For 8 crystals with the cubic perovskite structure, the minimum optical phonon frequency, lattice parameter a and minimum direct gap were calculated with SIESTA at the LDA level and are given in the table.

| crystal | min. optical phonon at Γ (cm⁻¹) | a (Å) | minimum direct gap (eV) |
|---|---|---|---|
| LiNbO3 | -234.60 | 3.910 | 2.41 |
| NaTaO3 | -49.04 | 3.913 | 2.97 |
| CsPbI3 | -28.41 | 6.167 | 1.02 |
| SrTiO3 | 66.19 | 3.857 | 2.18 |
| TaAgO3 | 67.49 | 3.916 | 2.08 |
| ZnTlF3 | 85.51 | 4.046 | 3.87 |
| BaSiO3 | 196.75 | 3.757 | 1.79 |
| SrSiO3 | 258.97 | 3.627 | 3.85 |

Comparing the lattice parameter a with the minimum direct gap for these crystals gives no clear relation.

The table reports imaginary phonon frequencies as negative values. Any such value means that the structure is unstable in its present form.